On the band gap, electronic permittivity, Young's modulus and bulk modulus of crystals that contain silver

The following table contains the band gap, electronic permittivity, Young's modulus and bulk modulus of 7 crystals that contain silver. These values were obtained by calculation with PBEsol, run in the unnamed code.

| crystal | structure | band gap (eV) | electronic relative permittivity | Young's modulus (GPa) | bulk modulus (GPa) |
|---|---|---|---|---|---|
| GaAg2BS4 | I-4 | 1.55 | 7.854 | 63.90 | 85.9 |
| LaAgO2 | R-3m | 2.97 | 4.951 | 67.32 | 101.7 |
| AlAgSiTe4 | I-4 | 0.92 | 10.734 | 48.60 | 33.9 |
| LiAgB2Se4 | I-4 | 1.79 | 7.830 | 72.93 | 70.8 |
| ScAlCuAgS4 | I-4 | 1.54 | 7.343 | 39.79 | 78.0 |
| CaMgAlAgS4 | I-4 | 2.15 | 4.950 | 33.33 | 57.8 |
| LiAgB2S4 | I-4 | 1.87 | 6.830 | 97.74 | 88.7 |

Of the crystals in the table, LaAgO2 had the largest band gap, at 2.97 eV, and AlAgSiTe4 the smallest, at 0.92 eV. The electronic permittivity and the band gap generally moved in opposite directions: a higher electronic permittivity mostly went with a smaller band gap. This tendency did not hold for GaAg2BS4 and ScAlCuAgS4. Although GaAg2BS4 had the higher electronic permittivity (7.854 against 7.343), its band gap of 1.55 eV was larger than the 1.54 eV of ScAlCuAgS4. With almost the same electronic permittivity (4.951 against 4.950), LaAgO2 and CaMgAlAgS4 still differed markedly in band gap (2.97 eV against 2.15 eV).